## Crystals of space group P-43m: formation energy and maximum atomic spin moment

We use VASP with PBEsol to calculate the formation energy and maximum atomic spin moment of 9 crystals of space group P-43m. The table shows the results.

```
crystal     formation energy (eV/atom)  max. spin moment of an atom (μB)
Eu4ClF7                          -3.55                             6.668
MnPtSb                           -0.07                             3.780
Fe4N                              0.21                             1.776
Pr3BePTe4                        -0.82                             1.989
Mg4OsN4                           0.08                             0.966
ErY3Ni4Sb4                       -0.93                             2.626
GdY3Ni4Sb4                       -0.95                             6.810
Pr3BePSe4                        -1.28                             1.945
MnHgF4                           -1.66                             4.318
```

Fe4N has the highest formation energy in the table (0.21 eV/atom), and Eu4ClF7 has the lowest formation energy (-3.55 eV/atom). As a rule, the table shows a lower formation energy for crystals whose maximum atomic spin moment is larger. MnPtSb does not follow this trend. Its maximum atomic spin moment is larger than that of Pr3BePSe4 (3.780 μB against 1.945 μB), but its formation energy is higher (-0.07 eV/atom against -1.28 eV/atom).